For 9 crystals that contain tellurium, the Debye temperature and longitudinal speed of sound were calculated in MACE with MACE-MPA-0. The results are tabulated here.

```
crystal,structure,elastic Debye temperature (K),longitudinal speed of sound (km/s)
Cs4TeSe5,Cm,110.5,2.135
Ge4TeS3,R3m,156.8,2.545
SnPb3Te4,Pm-3m,168.5,2.969
LiMn2InTe4,I-42m,157.2,3.095
Cu2GeTe3,Cm,169.6,3.220
AgTeSe2,I4/mmm,212.1,3.610
ZnCoTe2,P4/mmm,234.4,3.617
Mg4Te2SeS,R3m,237.8,4.534
Mg6TeSe3S2,Pm,267.8,4.894
```

In most cases, the longitudinal speed of sound is higher where the Debye temperature is higher. SnPb3Te4 has a higher Debye temperature than LiMn2InTe4 (168.5 K against 157.2 K). Its longitudinal speed of sound is nevertheless lower: 2.969 km/s against 3.095 km/s.

Of all entries, Mg6TeSe3S2 shows the highest Debye temperature (267.8 K) and Cs4TeSe5 the lowest Debye temperature (110.5 K). The 3 crystals that contain sulfur have a mean Debye temperature of 220.8 K, the others one of 175.4 K.